These are calculated values, not measured ones: elastic constant C12, mean nearest-neighbour distance and shear modulus for 13 crystals of space group P6/mmm, computed with SevenNet-0 using SevenNet 0.13.0.

```
crystal,C12 (GPa),mean nearest-neighbour distance (Å),shear modulus (GPa)
MoB2,285.88,1.975,41.8
TaB2,267.06,2.011,96.6
NbFe6Si6,168.60,2.396,55.9
YPt6B2,158.82,2.267,24.8
ScTi6Sn6,78.72,2.899,24.3
SrGdCu10,73.77,2.587,32.9
SrLaCu10,70.06,2.609,30.1
RbSrAu10,56.43,2.935,17.3
CdFe,55.37,2.681,21.2
LiGa2,45.86,2.693,9.5
Mn3ZnGe2,43.15,2.478,33.2
LaH2F,42.43,2.377,22.2
CaLi5,12.38,2.981,9.4
```

There is a tendency for the elastic constant C12 to be higher where the shear modulus is higher. The trend breaks for Mn3ZnGe2 and ScTi6Sn6. Although Mn3ZnGe2 has the higher shear modulus of the two (33.2 GPa and 24.3 GPa), its elastic constant C12 is lower, at 43.15 GPa against 78.72 GPa. MoB2 has the highest elastic constant C12 in the table at 285.88 GPa, and CaLi5 the lowest elastic constant C12 at 12.38 GPa.